Maximum atomic spin moment and density for a set of crystals that contain chromium

The values of maximum atomic spin moment and density in this table are calculated, not measured. They come from r2SCAN runs in VASP for 7 crystals that contain chromium.

| crystal | max. spin moment of an atom (μB) | density (g/cm³) |
|---|---|---|
| KCrH3 (cubic perovskite) | 3.82 | 2.7 |
| NbCrSi3C5 (P3m1) | 2.18 | 4.2 |
| Li4CrFe3O8 (P2/m) | 4.11 | 4.3 |
| NbCrO4 (Cmcm) | 2.84 | 4.6 |
| CrCu2O4 (Imma) | 2.45 | 5.7 |
| ZrHfCrN3 (P3m1) | 2.58 | 9.3 |
| CrRh3 (Cu3Au type) | 2.94 | 11.0 |

The highest density here is 11.0 g/cm³, for CrRh3. The lowest is 2.7 g/cm³, for KCrH3. These data show no clear trend of maximum atomic spin moment with density.